Data set on crystals that contain oxygen: band gaps

For 8 crystals that contain oxygen, the band gaps were computed with HSE06@PBE using GPAW 26.7.0, and the results are collected in the following table. These calculations start from structures relaxed with a different method, PBE. The column of mean atomic mass is given for reference and follows from the formula alone. Calculations of this kind do not show whether all of these crystals can be made, and some of them exist only on paper.

| crystal | structure | band gap (eV) | mean atomic mass (u) |
|---|---|---|---|
| Lu4Te3O3 | Cm | 1.70 | 113 |
| LiAlW2O8 | P2 | 4.85 | 44 |
| Hf2TeSO10 | Pmc2_1 | 3.39 | 48 |
| KBe2BCl2O3 | R32 | 7.04 | 21 |
| BeGa2O4 | P2_1/m | 4.38 | 30 |
| SiSn3O8 | P2/m | 2.85 | 43 |
| Al2TeO6 | P4_2/mnm | 3.58 | 31 |
| Cs3Rb3Br2O2 | Fmmm | 1.67 | 85 |

The smallest band gap was calculated for Cs3Rb3Br2O2, 1.67 eV, whereas KBe2BCl2O3 reaches the largest band gap in the set, 7.04 eV. In general, the mean atomic mass is lower where the band gap is larger. Compare LiAlW2O8 and Al2TeO6: the band gap is larger for LiAlW2O8 (4.85 eV against 3.58 eV), whereas the mean atomic mass of LiAlW2O8 is higher (44 u against 31 u). This does not follow the tendency.